### Calculation of net spin moment per atom, mean nearest-neighbour distance and formation energy for crystals of four elements

The net spin moment per atom, mean nearest-neighbour distance and formation energy of 8 crystals of four elements have been calculated with revPBE, using SIESTA 5.4.2. The results are collected in the following table. Some of these crystals exist only on paper, and calculations of this kind do not show whether all of them can be made.

```json
[
  {"crystal": "Ba2VSbO6", "structure": "Pm", "net moment per atom (μB)": 0.07, "mean nearest-neighbour distance (Å)": 2.04, "formation energy (eV/atom)": -2.28},
  {"crystal": "BaSrRu2O6", "structure": "Imm2", "net moment per atom (μB)": 0.37, "mean nearest-neighbour distance (Å)": 2.14, "formation energy (eV/atom)": -1.74},
  {"crystal": "Sr2NbRuO6", "structure": "I4/m", "net moment per atom (μB)": 0.10, "mean nearest-neighbour distance (Å)": 2.14, "formation energy (eV/atom)": -2.47},
  {"crystal": "HfMoN2F2", "structure": "P-4m2", "net moment per atom (μB)": 0.33, "mean nearest-neighbour distance (Å)": 2.19, "formation energy (eV/atom)": -1.61},
  {"crystal": "Ba2NbRuO6", "structure": "Fm-3m", "net moment per atom (μB)": 0.10, "mean nearest-neighbour distance (Å)": 2.20, "formation energy (eV/atom)": -2.46},
  {"crystal": "Ba2ZrRuO6", "structure": "Fm-3m", "net moment per atom (μB)": 0.20, "mean nearest-neighbour distance (Å)": 2.23, "formation energy (eV/atom)": -2.49},
  {"crystal": "CoNi3PdPt3", "structure": "P-4m2", "net moment per atom (μB)": 0.71, "mean nearest-neighbour distance (Å)": 2.61, "formation energy (eV/atom)": -0.06},
  {"crystal": "TiAlCoPt", "structure": "Pmmm", "net moment per atom (μB)": 0.30, "mean nearest-neighbour distance (Å)": 2.65, "formation energy (eV/atom)": -0.67}
]
```

Where the net spin moment per atom is larger, the formation energy is mostly higher too. An exception is found in Ba2ZrRuO6 and Ba2VSbO6: the net spin moment per atom of Ba2ZrRuO6 is larger (0.20 μB against 0.07 μB), yet its formation energy is lower (-2.49 eV/atom against -2.28 eV/atom). BaSrRu2O6 and TiAlCoPt also depart from the tendency. Although a larger net spin moment per atom is obtained for BaSrRu2O6 (0.37 μB, compared with 0.30 μB for TiAlCoPt), its formation energy of -1.74 eV/atom is lower than the -0.67 eV/atom found for TiAlCoPt. Averaged over the 5 crystals that contain oxygen, the net spin moment per atom is 0.17 μB, while the remaining crystals average 0.45 μB. The largest net spin moment per atom in the table is found for CoNi3PdPt3 (0.71 μB), the smallest for Ba2VSbO6 (0.07 μB).